We calculated the estimated Vickers hardness, bulk modulus, longitudinal speed of sound and maximum zone-centre phonon frequency without LO shift of 11 crystals that contain indium with PET-OMat-S in UPET 0.3.1 and list the results below.

```
crystal             estimated Vickers hardness (GPa)  bulk modulus (GPa)  longitudinal speed of sound (km/s)  max. phonon at Γ, no LO shift (cm⁻¹)
Al2InB5N8 (I-4m2)                              19.66                 242                                9.96                                  1011
InAlN2 (P3m1)                                  11.09                 148                                6.80                                   694
Ga5InP6 (P3m1)                                  6.71                  72                                5.64                                   373
AlGaInP3 (Cm)                                   6.15                  72                                5.81                                   413
AlIn4As5 (Cm)                                   4.19                  51                                4.18                                   321
In7As6P (R3m)                                   4.01                  49                                4.03                                   294
GaIn3Sb2AsP (Pm)                                3.87                  46                                3.93                                   300
Al3Ga2InSb6 (P3m1)                              3.71                  43                                4.00                                   307
GaIn2Sb2P (P3m1)                                3.45                  44                                3.80                                   288
AlIn4Sb4As (Imm2)                               3.14                  41                                3.65                                   298
AlIn2As2N (Imm2)                                2.02                  73                                4.12                                   408
```

Ordered by longitudinal speed of sound, the crystals fall roughly into the same order of bulk modulus. One departure from this trend concerns Ga5InP6 and AlIn2As2N. Although the longitudinal speed of sound of Ga5InP6 is higher (5.64 km/s versus 4.12 km/s), its bulk modulus is lower (72 GPa versus 73 GPa). Splitting the table into the 3 crystals that contain nitrogen and the rest gives a mean longitudinal speed of sound of 6.96 km/s for the first group and 4.38 km/s for the second.